### Crystals of space group P-6m2 that contain iodine: lattice parameter a and density

For 12 crystals of space group P-6m2 that contain iodine, the lattice parameter a and density were calculated with rev-vdW-DF2 using VASP. The results are given in the table. Unlike the other columns, the mean atomic mass was derived from the formula.

```
crystal	a (Å)	mean atomic mass (u)	density (g/cm³)
Ga2SbI	4.07	97.0	4.732
ZnPbBiI	3.91	152.1	7.235
CrSbI	3.88	100.2	5.803
VAsI	3.80	84.3	5.282
ScInSbI	3.75	102.1	5.411
VMoP2I2	3.65	77.1	5.367
RuAsI	3.56	101.0	7.439
NbIN	3.44	77.9	6.564
WMoBi2I2	3.43	158.6	10.238
WMoAs2I2	3.41	113.9	8.716
WMoSb2I2	3.40	129.5	8.828
WPI	3.37	113.9	9.292
```

Ga2SbI has the largest lattice parameter a of all entries, 4.07 Å, while WPI has the smallest lattice parameter a, 3.37 Å. With some exceptions, the crystals with a larger lattice parameter a are those with a lower density. Compared with VMoP2I2, ZnPbBiI has a larger lattice parameter a (3.91 Å against 3.65 Å) and nevertheless a higher density (7.235 g/cm³ against 5.367 g/cm³). The 4 crystals that contain tungsten have a mean lattice parameter a of 3.40 Å, compared with 3.76 Å for the others.